Calculated density and mean nearest-neighbour distance across crystals of space group R-3m

For 14 crystals of space group R-3m, we calculate the density and mean nearest-neighbour distance with PET-MAD-S 1.6, running the calculations in UPET 0.3.1, and collect the results in the table below. Unlike the other columns, the mean atomic mass needs no calculation beyond the formula itself.

```
crystal	mean atomic mass (u)	density (g/cm³)	mean nearest-neighbour distance (Å)
Lu4Zn2CuIr	135.8	11.58	2.9072
ZrHfTi2N4	52.7	8.15	2.1825
NiRuGe4	75.0	7.79	2.4678
Pb2SeS	131.4	7.75	3.0231
As	74.9	6.23	2.7128
Li7Au2N3	40.4	5.81	2.0385
Ti3V2N5	31.6	5.72	2.0779
Sc3GaN4	32.6	5.02	2.1994
CaZrN2	39.8	4.99	2.3140
GeSnS2	63.9	4.76	2.7798
BaMgF4	39.6	4.45	2.2143
Na3CuI4	80.0	4.41	3.0708
Y	88.9	4.40	3.5753
Al2O3	20.4	1.41	1.6743
```

Crystals with a higher mean atomic mass mostly have a larger mean nearest-neighbour distance as well. Compare Li7Au2N3 with Sc3GaN4. The mean atomic mass is higher for Li7Au2N3, 40.4 u against 32.6 u, and still the mean nearest-neighbour distance of Li7Au2N3 is smaller: 2.0385 Å against 2.1994 Å. The largest mean nearest-neighbour distance belongs to Y (3.5753 Å) and the smallest to Al2O3 (1.6743 Å).